Below are 11 crystals that contain strontium. The maximum atomic spin moment and band gap on the k-point mesh in the table come from PBE+U calculations run in VASP. Zero stands for any gap under 0.1 eV.

| crystal | structure | max. spin moment of an atom (μB) | gap on the k-point mesh (eV) |
|---|---|---|---|
| SrMn3Cr4O12 | Im-3 | 3.96 | 0.0 |
| Sr3ScVO6 | C2/c | 1.81 | 1.6 |
| SrVInO4 | Pnma | 1.91 | 1.6 |
| Sr3CrRhO6 | R-3c | 2.98 | 1.9 |
| Sr2MnOF6 | Cc | 2.99 | 1.0 |
| Sr3Ti4Mn2O15 | C2/m | 3.27 | 0.0 |
| Sr3Ti4Cr2O15 | C2 | 2.17 | 0.8 |
| Sr4V2CO9 | Imm2 | 1.91 | 1.4 |
| Sr5Ni2BiO10 | I4/mmm | 1.37 | 0.0 |
| SrEu4Br10 | R-3m | 6.74 | 3.1 |
| SrYFe4O7 | C2 | 3.94 | 0.6 |

Sorting by band gap on the k-point mesh does not put the maximum atomic spin moment in any recognizable order. Of these crystals, 3 contain manganese. Their mean band gap on the k-point mesh is 0.3 eV, while the others have a mean of 1.4 eV.